Here we have 14 crystals of space group I4/mmm, and the table gives their minimum optical phonon frequency, density and volume per atom as we calculate them with MACE-MPA-0 in MACE 0.3.16. Unlike the other columns, the mean atomic mass follows from the formula rather than from the calculations.

```
crystal     min. optical phonon at Γ (cm⁻¹)  mean atomic mass (u)  density (g/cm³)  volume per atom (Å³)
Ca2SiO4                              181.15                 24.61            3.741                10.923
Zr4TiO10                            −186.35                 38.18            5.730                11.065
TiMn4Al8                              51.92                 37.19            4.357                14.172
Al2Ir                                185.22                 82.06            9.513                14.325
As2SeO2                             −127.71                 52.16            5.853                14.798
Ba2GeO4                               89.75                 58.76            6.317                15.445
Pt2W                                  75.65                191.33           19.924                15.946
Ba2HfO4                               77.14                 73.88            7.149                17.161
LaC2                                 257.87                 54.31            5.254                17.165
Ba2La2CuO6                           −60.62                 64.73            6.207                17.316
Ca5S4O                              −142.79                 34.46            2.631                21.755
Y4Sb2O                              −145.33                 87.88            5.991                24.357
CaReBiSb                            −103.60                139.26            9.246                25.009
Ca4Bi2O                               58.82                 84.90            5.144                27.402
```

Knowing the minimum optical phonon frequency of a crystal here tells us little about its volume per atom. If we scan the minimum optical phonon frequency column, LaC2 comes out on top and Zr4TiO10 ends up at the bottom.

Here we follow the usual convention: the table gives imaginary phonon frequencies as negative values. Where one appears, the structure is not stable in this form.